### Crystals of four elements: calculated elastic constant C33, elastic constant C11 and Young's modulus

This table collects calculated elastic constant C33, elastic constant C11 and Young's modulus for 12 crystals of four elements, obtained with MACE-MPA-0 in MACE 0.3.16.

<table>
<tr><th>crystal</th><th>structure</th><th>C33 (GPa)</th><th>C11 (GPa)</th><th>Young's modulus (GPa)</th></tr>
<tr><td>BaTiSO2</td><td>P4/mmm</td><td>189.9</td><td>191</td><td>157</td></tr>
<tr><td>CdCu2SnO4</td><td>P-3m1</td><td>235.1</td><td>130</td><td>69</td></tr>
<tr><td>AlRuBi2O6</td><td>R-3</td><td>157.9</td><td>203</td><td>124</td></tr>
<tr><td>AgSnBO4</td><td>I-4</td><td>80.7</td><td>125</td><td>53</td></tr>
<tr><td>AlAu2BiO4</td><td>P-3m1</td><td>317.5</td><td>122</td><td>71</td></tr>
<tr><td>Lu2ScAlO6</td><td>P-6m2</td><td>223.6</td><td>252</td><td>196</td></tr>
<tr><td>Ga2InSbAs2</td><td>I-4m2</td><td>74.2</td><td>89</td><td>64</td></tr>
<tr><td>RbPb2AsBr2</td><td>P-6m2</td><td>47.7</td><td>34</td><td>28</td></tr>
<tr><td>CuSeCN</td><td>R3m</td><td>154.2</td><td>51</td><td>27</td></tr>
<tr><td>LuSc3AlN5</td><td>R3m</td><td>456.1</td><td>403</td><td>352</td></tr>
<tr><td>Hf2SnPbO6</td><td>P4/mmm</td><td>319.9</td><td>319</td><td>202</td></tr>
<tr><td>Mn3Cu3SbP2</td><td>P-6</td><td>109.7</td><td>113</td><td>72</td></tr>
</table>

Where the Young's modulus is higher, the elastic constant C11 is usually higher too. Mn3Cu3SbP2 has a higher Young's modulus than CdCu2SnO4 (72 GPa against 69 GPa), yet its elastic constant C11 is lower: 113 GPa against 130 GPa. Of all entries, LuSc3AlN5 has the highest elastic constant C11, 403 GPa, and RbPb2AsBr2 the lowest, 34 GPa.